# Poisson's ratio, maximum zone-centre phonon frequency without LO shift and elastic constant C11 of crystals that contain vanadium

The table below gives calculated values of the Poisson's ratio, maximum zone-centre phonon frequency without LO shift and elastic constant C11 for 11 crystals that contain vanadium. All calculations used SevenNet-l3i5 as implemented in SevenNet.

| crystal | structure | Poisson's ratio | max. phonon at Γ, no LO shift (cm⁻¹) | C11 (GPa) |
|---|---|---|---|---|
| Li2NbVO6 | P4/m | 0.25 | 824 | 217 |
| HfVN2 | P-6m2 | 0.31 | 802 | 416 |
| Hf4VC5 | R-3m | 0.22 | 697 | 461 |
| TiTa2V5C4 | P3m1 | 0.33 | 620 | 316 |
| Ba2TiVO6 | P4/mmm | 0.31 | 524 | 202 |
| VMo2N3 | R32 | 0.34 | 522 | 458 |
| V6AlAs | Pm-3 | 0.37 | 343 | 222 |
| V6AlIn | Pm-3 | 0.41 | 333 | 161 |
| V2Mn | CdI2 type | 0.34 | 231 | 301 |
| VCd2Ge | P4/mmm | 0.43 | 153 | 88 |
| VN | rock salt | 0.44 | 111 | 545 |

Of all entries, VN has the highest Poisson's ratio (0.44) and Hf4VC5 the lowest (0.22). A higher Poisson's ratio mostly goes together with a lower maximum zone-centre phonon frequency without LO shift. One departure from this trend involves V6AlAs and V2Mn: although the Poisson's ratio of V6AlAs is higher (0.37 versus 0.34), its maximum zone-centre phonon frequency without LO shift, 343 cm⁻¹, is higher than that of V2Mn, 231 cm⁻¹.